# Calculated densities for crystals that contain palladium

The table lists the densities of 18 crystals that contain palladium, calculated with SevenNet-l3i5 in SevenNet. The mean atomic mass needs no calculation, since it follows from each formula.

```
crystal       structure  mean atomic mass (u)  density (g/cm³)
Sr2PdO3            Immm                    55              5.8
SrPdO2           P4/mmm                    57              6.4
LiPd            WC type                    57              6.6
PdSe2              Pa-3                    88              7.1
Co3Pd2Si3Ge2       Cmmm                    62              7.4
TiPd2IrSi4           Pm                    71              7.9
Mn6PdRuN2        P4/mmm                    57              8.0
LaCdCuPd          F-43m                   105              8.2
NiPdB            Pmn2_1                    59              8.5
NdPd2As2         I4/mmm                   101              8.6
NaLaPd10         P6/mmm                   102              9.1
MnFe2Pd            P3m1                    68              9.6
ZnPd          CsCl type                    86              9.8
Cu4Au3PdSn4        Amm2                   119             10.7
FePd3              Pmmm                    94             10.9
PdPb2            I4/mcm                   174             11.8
Pd3Pt              R-3m                   129             13.8
MnFe2Pd4Pt5        Pmm2                   131             14.5
```

A higher density tends to come with a higher mean atomic mass. Compare NiPdB and PdSe2. With 8.5 g/cm³, the density of NiPdB is higher than the 7.1 g/cm³ of PdSe2, yet its mean atomic mass, 59 u, is lower than 88 u. Density is mean atomic mass over volume per atom. For PdSe2, the volume per atom is 20.5 Å³, against 11.4 Å³ for NiPdB. This is why PdSe2 is the less dense of the two, even though its atoms are heavier. A further case is ZnPd against LaCdCuPd. Although ZnPd has the higher density (9.8 g/cm³ versus 8.2 g/cm³), its mean atomic mass is lower, at 86 u compared with 105 u for LaCdCuPd. The lower density of LaCdCuPd comes from the room its atoms take up. Each occupies 21.2 Å³ on average, against 14.5 Å³ in ZnPd. This more than offsets the heavier atoms of LaCdCuPd, because density is mean atomic mass over volume per atom. A mean density of 11.7 g/cm³ holds for the 3 crystals that contain iron. The rest average 8.6 g/cm³.